## Films that contain carbon: mean nearest-neighbour distance, surface energy, minimum direct gap and electron affinity

The table lists the mean nearest-neighbour distance, surface energy, minimum direct gap and electron affinity of 9 films that contain carbon. All values were calculated with r2SCAN in GPAW 26.7.0.

```
crystal        crystal structure    film  mean nearest-neighbour distance (Å)  surface energy (J/m²)  minimum direct gap (eV)  electron affinity (eV)
Si3C(11-20)                 P3m1   6.7 Å                               1.9702                   0.75                    0.741                     4.5
CaC2(001)                 I4/mmm  15.8 Å                               1.6900                   0.70                    1.914                     4.4
GeC5(11-20)                 P3m1   8.3 Å                               1.5657                   0.73                    0.963                     4.4
Si2GeC(110)                I-42d   3.5 Å                               1.9246                   1.03                    1.258                     4.2
HfC(0001)               P6_3/mmc   7.0 Å                               2.2196                   1.75                    1.094                     3.1
SrC2(110)                 I4/mmm  14.6 Å                               1.7619                   0.41                    2.282                     2.8
LiC(100)                    Immm  10.9 Å                               1.7189                   0.56                    3.845                     2.5
HfSiC2(11-20)               P3m1  10.1 Å                               1.9117                   1.40                    1.528                     2.3
Rb2CO3(10-11)           P6_3/mcm   6.1 Å                               1.7702                   0.27                    2.998                     0.4
```

In most cases, where the minimum direct gap is larger, the surface energy is lower. HfSiC2(11-20) goes against this. Its minimum direct gap is larger than that of GeC5(11-20) (1.528 eV against 0.963 eV). Yet its surface energy is higher (1.40 J/m² against 0.73 J/m²).

One more exception concerns HfC(0001) and Si3C(11-20). The minimum direct gap is 1.094 eV for HfC(0001) and 0.741 eV for Si3C(11-20), so it is larger for HfC(0001). The surface energy is 1.75 J/m² for HfC(0001) and 0.75 J/m² for Si3C(11-20). So HfC(0001) has the higher surface energy here as well. Of all entries, HfC(0001) shows the highest surface energy, 1.75 J/m². At the other end is Rb2CO3(10-11), with 0.27 J/m².